# The change in volume per atom, substitution energy and distance to the site's neighbours of point defects in crystals that contain magnesium

We calculated the change in volume per atom, substitution energy and distance to the site's neighbours of 14 point defects in crystals that contain magnesium with MACE-MPA-0+D3(BJ) in MACE, and the results are listed below.

| crystal | crystal structure | defect | change in volume (%) | substitution energy (eV) | mean distance to neighbours (Å) |
|---|---|---|---|---|---|
| Mg2Al2Se5 | P-3m1 | In-doped, cell of 36 atoms | 1.4 | 0.81 | 2.602 |
| Mg3ZnO4 | P4/mmm | Cu-doped, cell of 32 atoms | -0.2 | 1.84 | 2.146 |
| MgSe2O5 | Pbcn | In-doped, cell of 32 atoms | 2.5 | 0.10 | 2.065 |
| Mg3ZnGe2O8 | R-3m | Sb-doped, cell of 28 atoms | 3.2 | 2.16 | 1.970 |
| MgGeP2 | Pna2_1 | Al-doped, cell of 32 atoms | 0.9 | -0.78 | 2.349 |
| MgCO3 | R-3c | H-doped, cell of 30 atoms | 0.7 | 4.60 | 1.136 |
| Mg2GeO4 | spinel | In-doped, cell of 56 atoms | 1.7 | 1.44 | 2.054 |
| MgSe | wurtzite | Sb-doped, cell of 48 atoms | 0.3 | 3.57 | 2.822 |
| Mg4GeSnO8 | P3m1 | Zn-doped, cell of 28 atoms | 0.3 | 3.10 | 2.234 |
| MgO | rock salt | Na-doped, cell of 32 atoms | 3.2 | 3.92 | 2.236 |
| MgCdCl4 | C2/m | Li-doped, cell of 36 atoms | -0.7 | -0.88 | 2.584 |
| MgBr2 | CdI2 type | Se-doped, −0.5% biaxial strain in the (0001) plane, cell of 27 atoms | 2.2 | 2.02 | 2.559 |
| Mg3SeS2 | P-3m1 | As-doped, cell of 24 atoms | 0.5 | 2.07 | 2.625 |
| Mg4Si3SnN8 | C2 | Ge-doped, cell of 32 atoms | 1.6 | 2.16 | 1.894 |

The substitution energy ranges from -0.88 eV for Li-doped MgCdCl4 up to 4.60 eV for H-doped MgCO3. For these crystals, the substitution energy and the distance to the site's neighbours appear to vary independently of each other.

We treat the defects as neutral, with energies given for exchange of atoms with the pure elements.